**Crystals of space group P3m1: minimum optical phonon frequency and volume per atom**

Calculated values, PBEsol in GPAW: minimum optical phonon frequency and volume per atom for 11 crystals of space group P3m1, one row per crystal. I took the mean atomic mass from the formula, not from the calculations.

```json
[
  {"crystal": "ZnGeN2", "min. optical phonon at Γ (cm⁻¹)": 116.9, "volume per atom (Å³)": 11.5, "mean atomic mass (u)": 41.5},
  {"crystal": "TiMoC", "min. optical phonon at Γ (cm⁻¹)": 178.6, "volume per atom (Å³)": 12.3, "mean atomic mass (u)": 51.9},
  {"crystal": "GaCuPtAs", "min. optical phonon at Γ (cm⁻¹)": 88.2, "volume per atom (Å³)": 16.2, "mean atomic mass (u)": 100.8},
  {"crystal": "CsKSnF6", "min. optical phonon at Γ (cm⁻¹)": 23.8, "volume per atom (Å³)": 17.5, "mean atomic mass (u)": 45.0},
  {"crystal": "Zn4SeS3", "min. optical phonon at Γ (cm⁻¹)": 47.6, "volume per atom (Å³)": 20.0, "mean atomic mass (u)": 54.6},
  {"crystal": "LiGaS2", "min. optical phonon at Γ (cm⁻¹)": 71.7, "volume per atom (Å³)": 20.0, "mean atomic mass (u)": 35.2},
  {"crystal": "Ge3TeSeS", "min. optical phonon at Γ (cm⁻¹)": -94.0, "volume per atom (Å³)": 22.2, "mean atomic mass (u)": 76.1},
  {"crystal": "Al2SbAs", "min. optical phonon at Γ (cm⁻¹)": 52.6, "volume per atom (Å³)": 25.9, "mean atomic mass (u)": 62.7},
  {"crystal": "LiGaTe2", "min. optical phonon at Γ (cm⁻¹)": 31.9, "volume per atom (Å³)": 26.3, "mean atomic mass (u)": 83.0},
  {"crystal": "CdHg2Se3", "min. optical phonon at Γ (cm⁻¹)": 21.3, "volume per atom (Å³)": 28.7, "mean atomic mass (u)": 125.1},
  {"crystal": "Mg2HgTe2S", "min. optical phonon at Γ (cm⁻¹)": 22.3, "volume per atom (Å³)": 29.9, "mean atomic mass (u)": 89.4}
]
```

The minimum optical phonon frequency runs from −94.0 cm⁻¹ for Ge3TeSeS up to 178.6 cm⁻¹ for TiMoC. On the whole the minimum optical phonon frequency falls as the volume per atom rises, with some exceptions. I note Al2SbAs as an exception. Against CsKSnF6, it has the larger volume per atom (25.9 Å³ against 17.5 Å³), while its minimum optical phonon frequency is higher (52.6 cm⁻¹ against 23.8 cm⁻¹). Averaged over the 3 crystals that contain tellurium, the minimum optical phonon frequency is −13.3 cm⁻¹. For the rest it is 75.1 cm⁻¹. I have written imaginary phonon frequencies as negative values in the table. A structure with any of them is not stable in this form.